We calculated the change in volume per atom and distance to the site's neighbours of 7 bismuth-doped crystals with GFN1-xTB in tblite. The results are collected in the table below.

```
crystal   crystal structure                                                              defect  change in volume (%)  mean distance to neighbours (Å)
Al2AsP                  R3m                                          Bi-doped, cell of 52 atoms                  2.32                             2.60
Ga3AlAs4               Amm2                                          Bi-doped, cell of 32 atoms                  3.68                             2.65
Si2Ge3Sn               C222                                          Bi-doped, cell of 24 atoms                  2.69                             2.68
SiGe3                  R-3m  Bi-doped, +1% biaxial strain in the (0001) plane, cell of 32 atoms                  1.30                             2.69
InP               rock salt                                          Bi-doped, cell of 32 atoms                  0.54                             2.73
Si5Sn2Pb                 Cm                                          Bi-doped, cell of 32 atoms                 -0.19                             2.73
Ge3Sn                   R3m                                          Bi-doped, cell of 28 atoms                  2.16                             2.78
```

As a rule of thumb for this table, the larger the change in volume per atom, the smaller the distance to the site's neighbours. Not every pair of crystals follows it. Bi-doped Ge3Sn and Bi-doped InP do not follow this tendency. Bi-doped Ge3Sn has the larger change in volume per atom (2.16 % against 0.54 %), but its distance to the site's neighbours is larger (2.78 Å against 2.73 Å). Of all crystals in the table, Bi-doped Ga3AlAs4 has the largest change in volume per atom and Bi-doped Si5Sn2Pb the smallest.